The effective hole mass and lattice parameter a of crystals of space group P3m1 that contain germanium

Calculations with rVV10, carried out in the unnamed code, provide the effective hole mass and lattice parameter a of the 14 crystals of space group P3m1 that contain germanium listed in the table below.

```
crystal        hole mass (mₑ)   a (Å)
GeBi3SbTe7              0.087  4.4384
Sc2GeSb2Te7             0.340  4.2738
GeBi3SbS7               0.384  4.0324
GeBi2Sb2S7              0.405  4.0074
GeBiSb3S7               0.397  3.9828
SiGe                    0.086  3.9813
ScGeSnSbSe2S3           0.449  3.9798
ScGeSnSbSeS4            0.748  3.9446
In3GeSbS7               0.761  3.9048
Sc2Ge2Se2S3             0.733  3.8725
ScGe2SbS5               1.326  3.8629
Ga2GeSb2S7              0.575  3.8003
SiGeP2                  0.446  3.6228
MgHfGe2O5               4.433  3.2518
```

Crystals with a larger effective hole mass tend to have a smaller lattice parameter a, although the relation is not strict. Compared with SiGeP2, ScGeSnSbSeS4 has the larger effective hole mass (0.748 mₑ against 0.446 mₑ) and nevertheless the larger lattice parameter a (3.9446 Å against 3.6228 Å), contrary to the tendency. Another case of this kind concerns GeBi3SbS7 and SiGe. Of the two, GeBi3SbS7 has the larger effective hole mass, 0.384 mₑ as opposed to 0.086 mₑ, whereas its lattice parameter a is larger: 4.0324 Å against 3.9813 Å for SiGe.